**Calculated density of states near the Fermi level and work function of films that contain titanium**

The table below lists density of states near the Fermi level and work function for 11 films that contain titanium, all calculated with HSE06 in the unnamed plane-wave code. Relaxed structures served as input, obtained beforehand with r2SCAN.

\begin{tabular}{lrrrr}
\hline
crystal & crystal structure & film & DOS within 0.2 eV of the Fermi level (states/eV per atom) & work function (eV) \\
\hline
TiV2C2(11-20) & R-3m & 5.9 Å & 0.320 & 3.5 \\
TiAlCu2(110) & Heusler & 4.2 Å & 0.649 & 4.2 \\
Ti2Pd(101) & I4/mmm & 11.8 Å & 0.645 & 3.2 \\
Zr3Ti3SiGe2(10-10) & P-62m & 12.1 Å & 0.526 & 3.5 \\
Ti2MoGe2(100) & P4/mbm & 13.2 Å & 0.537 & 4.4 \\
TiB2(10-11) & P6/mmm & 8.1 Å & 0.140 & 4.6 \\
Ti2GaC(11-20) & P6\_3/mmc & 4.6 Å & 0.442 & 3.6 \\
Ti4Al3(0001) & P6\_3/m & 4.5 Å & 0.881 & 4.3 \\
Ti2TaBi(110) & P4/mmm & 9.8 Å & 0.585 & 4.2 \\
TiAl5Ru6(010) & Cmmm & 12.7 Å & 0.511 & 4.7 \\
TiSe(11-20) & NiAs type & 10.1 Å & 0.339 & 3.7 \\
\hline
\end{tabular}

Of the crystals listed, Ti4Al3(0001) has the highest density of states near the Fermi level, 0.881 states/eV per atom, and TiB2(10-11) the lowest, 0.140 states/eV per atom. The density of states near the Fermi level gives little guide to the work function here. TiAlCu2(110) and Ti2Pd(101) have nearly the same density of states near the Fermi level, 0.649 states/eV per atom and 0.645 states/eV per atom, but clearly different work functions, 4.2 eV and 3.2 eV. Averaged over the 3 crystals that contain aluminium, the density of states near the Fermi level is 0.680 states/eV per atom, against 0.442 states/eV per atom for the rest.